This table lists the elastic constant C44, elastic constant C33 and maximum zone-centre phonon frequency without LO shift of 14 crystals that contain magnesium, which I calculated with PET-OMAD-S in UPET.

| crystal | structure | C44 (GPa) | C33 (GPa) | max. phonon at Γ, no LO shift (cm⁻¹) |
|---|---|---|---|---|
| MgHgTe2 | I-42d | 12.96 | 42.99 | 246 |
| La6MgAl | P4/mmm | 13.93 | 49.97 | 177 |
| MgHgSe2 | P-4m2 | 19.88 | 53.21 | 276 |
| Li2MgSb | P4/mmm | 21.66 | 70.61 | 314 |
| SrMgSi | P4/nmm | 30.98 | 72.17 | 293 |
| Mg2BeCd2Te5 | R3m | 11.86 | 74.32 | 463 |
| MgPb2Se3 | P-3m1 | 39.11 | 89.82 | 226 |
| MgCdS2 | R3m | 14.79 | 90.84 | 331 |
| Y3Mg2Al | P-3m1 | 22.28 | 109.23 | 235 |
| MgHg2N2 | P-3m1 | 53.34 | 183.95 | 399 |
| MgIn2GeN4 | I-4 | 91.14 | 194.22 | 668 |
| MgCu3 | R-3m | 39.76 | 207.27 | 289 |
| MgTiO3 | R-3 | 81.70 | 253.53 | 696 |
| MgSiN2 | P3m1 | 64.63 | 320.80 | 1029 |

I find the highest maximum zone-centre phonon frequency without LO shift for MgSiN2 (1029 cm⁻¹) and the lowest maximum zone-centre phonon frequency without LO shift for La6MgAl (177 cm⁻¹). Most crystals with a higher maximum zone-centre phonon frequency without LO shift also come out with a higher elastic constant C33. Against this tendency, the elastic constant C33 of Li2MgSb (70.61 GPa) is lower than that of Y3Mg2Al (109.23 GPa), although Li2MgSb has a higher maximum zone-centre phonon frequency without LO shift (314 cm⁻¹ against 235 cm⁻¹). The 3 crystals that contain nitrogen have a mean maximum zone-centre phonon frequency without LO shift of 699 cm⁻¹, the others one of 322 cm⁻¹.